Results on electron affinity, band gap and ionisation energy for films with (11-20) faces

Listed below are the electron affinity, band gap and ionisation energy of 16 films with (11-20) faces. All values are calculated, with r2SCAN as the method and VASP as the program. Prior to these calculations, the crystal structures had been relaxed with PBE.

```
crystal             crystal structure             film  electron affinity (eV)  band gap (eV)  ionisation energy (eV)
PbSbAsO6(11-20)                  P312            7.8 Å                    4.66           2.91                    7.57
SnPb2SeS2(11-20)                 P3m1            4.3 Å                    3.16           1.67                    4.82
AlN(11-20)                   wurtzite            9.4 Å                    2.59           3.47                    6.06
KYS2(11-20)                      R-3m            4.1 Å                    2.04           3.56                    5.59
AlInSbP(11-20)                   P3m1            6.5 Å                    4.32           1.03                    5.35
LiBiO3(11-20)                    R-3c            8.2 Å                    7.19           0.39                    7.58
Sc3AlN4(11-20)                   R-3m            4.7 Å                    3.23           0.27                    3.50
AlBAs2(11-20)                     R3m            9.3 Å                    4.48           0.68                    5.15
Rb2SnF6(11-20)                  P-3m1            9.3 Å                    2.89           5.74                    8.63
Hg2TeSe(11-20)                   P3m1            9.1 Å                    4.57           0.95                    5.52
HgCdSe2(11-20)                   P3m1            6.6 Å                    4.33           1.62                    5.95
LaYO3(11-20)                     P3m1            9.5 Å                    0.98           3.29                    4.27
La2Se2S(11-20)                  P-6m2            4.6 Å                    3.32           1.47                    4.80
Al2Ga2InSb5(11-20)                R3m            4.5 Å                    3.77           1.40                    5.17
AlInSbAs(11-20)                   R3m            8.8 Å                    3.98           1.21                    5.19
Si2Ge3Sn(11-20)                  P3m1  6.2 Å, H-capped                    3.23           1.66                    4.89
```

- Where the band gap is larger, the electron affinity is usually smaller.
- One departure from the trend concerns PbSbAsO6(11-20) and Sc3AlN4(11-20). With a band gap of 2.91 eV, PbSbAsO6(11-20) lies above Sc3AlN4(11-20) at 0.27 eV, but its electron affinity, 4.66 eV, is larger than that of Sc3AlN4(11-20), 3.23 eV.
- Taking separately the 3 crystals that contain tin, one obtains a mean band gap of 3.02 eV. The other crystals give a mean of 1.71 eV.